Calculated density, volume per atom and band gap of crystals that contain aluminium

Table below has 11 crystals that contain aluminium. Columns: density, volume per atom and band gap. All values calculated with PBE+D3(BJ) in GPAW.

```
crystal,structure,density (g/cm³),volume per atom (Å³),band gap (eV)
AlGaInSb3,P3m1,5.18,30.8,0.00
AlGaIn2Se2S2,Pm,4.51,25.2,0.99
VAlAs2I2,Amm2,5.28,25.2,0.00
Al4Sb2AsP,Cm,3.79,25.1,0.50
AlPS4,P-42c,2.22,23.2,2.34
Al3AsP2,I-4m2,2.86,21.1,1.46
GaAlP2,P-4m2,3.21,20.5,1.61
AlB5As6,Amm2,3.97,18.5,0.00
Al2S3,P-3m1,2.74,18.2,1.00
AlB3P4,P-6m2,2.16,17.6,0.00
MgAl2H8,P-3m1,1.09,12.0,4.48
```

Volume per atom runs from 12.0 Å³ for MgAl2H8 up to 30.8 Å³ for AlGaInSb3. Most crystals here follow one pattern. The higher the density, the larger the volume per atom. A few break it. One case that does not fit: AlB5As6 against AlPS4. The density of AlB5As6 is higher (3.97 g/cm³ against 2.22 g/cm³). Its volume per atom is smaller (18.5 Å³ against 23.2 Å³). For density we take the mean atomic mass and divide it by the volume per atom. In u and Å³, the factor 1.6605 converts this to g/cm³. The 3 crystals that contain gallium average 25.5 Å³ in volume per atom. The others average 20.1 Å³.